Density of states near the Fermi level and Fermi velocity of crystals that contain germanium

The density of states near the Fermi level and Fermi velocity listed here for 9 crystals that contain germanium are calculated values. We obtained them with PBEsol in VASP 6.6.1. The crystal structures were relaxed beforehand with a different method, PBE.

<table>
<tr><th>crystal</th><th>structure</th><th>DOS within 0.2 eV of the Fermi level (states/eV per atom)</th><th>mean Fermi velocity (×10⁵ m/s)</th></tr>
<tr><td>Ni2SiGe</td><td>Pmm2</td><td>0.47</td><td>5.28</td></tr>
<tr><td>NiPtGe</td><td>I-4m2</td><td>0.33</td><td>8.16</td></tr>
<tr><td>MoGe2</td><td>I4/mmm</td><td>0.26</td><td>3.89</td></tr>
<tr><td>SiGeSn2</td><td>P3m1</td><td>0.25</td><td>4.27</td></tr>
<tr><td>GaCdGeH</td><td>P3m1</td><td>0.25</td><td>9.32</td></tr>
<tr><td>ZnGeAsP</td><td>R3m</td><td>0.24</td><td>4.32</td></tr>
<tr><td>Ru2SiGe</td><td>P4/mmm</td><td>0.17</td><td>8.09</td></tr>
<tr><td>SiGe2C</td><td>P3m1</td><td>0.15</td><td>4.15</td></tr>
<tr><td>Ge3C</td><td>R3m</td><td>0.15</td><td>4.45</td></tr>
</table>

In this table the Fermi velocity and the density of states near the Fermi level show no clear relation. Of the crystals listed, GaCdGeH has the highest Fermi velocity (9.32 ×10⁵ m/s) and MoGe2 the lowest (3.89 ×10⁵ m/s). NiPtGe (8.16 ×10⁵ m/s) and Ru2SiGe (8.09 ×10⁵ m/s) are close in Fermi velocity, but their densities of states near the Fermi level differ clearly, at 0.33 states/eV per atom and 0.17 states/eV per atom.